**Calculated distance to the site's neighbours and maximum gap near the Fermi level of bromine-doped crystals**

Here are 7 bromine-doped crystals with their distance to the site's neighbours and maximum gap near the Fermi level. Every value was computed with PBE, and the runs were done in Quantum ESPRESSO 7.5.

<table>
<tr><th>crystal</th><th>crystal structure</th><th>defect</th><th>mean distance to neighbours (Å)</th><th>max. gap near the Fermi level (eV)</th></tr>
<tr><td>GeO2</td><td>P3_121</td><td>Br-doped, cell of 27 atoms</td><td>2.46</td><td>2.54</td></tr>
<tr><td>ZnS</td><td>wurtzite</td><td>Br-doped, cell of 36 atoms</td><td>2.68</td><td>1.95</td></tr>
<tr><td>MgZnO2</td><td>P3m1</td><td>Br-doped, cell of 32 atoms</td><td>2.47</td><td>1.31</td></tr>
<tr><td>Zn4TeS3</td><td>P-43m</td><td>Br-doped, cell of 32 atoms</td><td>2.71</td><td>1.12</td></tr>
<tr><td>Rb2TeS</td><td>P3</td><td>Br-doped, cell of 36 atoms</td><td>3.40</td><td>0.95</td></tr>
<tr><td>Cd6Se5S</td><td>Cm</td><td>Br-doped, cell of 36 atoms</td><td>2.95</td><td>0.53</td></tr>
<tr><td>MgCd2Te2Se</td><td>P3m1</td><td>Br-doped, cell of 24 atoms</td><td>2.96</td><td>0.45</td></tr>
</table>

Crystals with a larger distance to the site's neighbours mostly have a smaller maximum gap near the Fermi level, though the trend is not strict. Not every crystal fits, though. Br-doped ZnS has a distance to the site's neighbours of 2.68 Å against 2.47 Å for Br-doped MgZnO2, but its maximum gap near the Fermi level, at 1.95 eV, is larger than the 1.31 eV of Br-doped MgZnO2. Br-doped Rb2TeS stands out with the largest distance to the site's neighbours in the table (3.40 Å), and Br-doped GeO2 has the smallest distance to the site's neighbours (2.46 Å). The mean distance to the site's neighbours is 3.02 Å among the 3 crystals that contain tellurium and 2.64 Å among the rest. A nearly equal distance to the site's neighbours, 2.46 Å for Br-doped GeO2 and 2.47 Å for Br-doped MgZnO2, does not mean a similar maximum gap near the Fermi level: here it is 2.54 eV against 1.31 eV.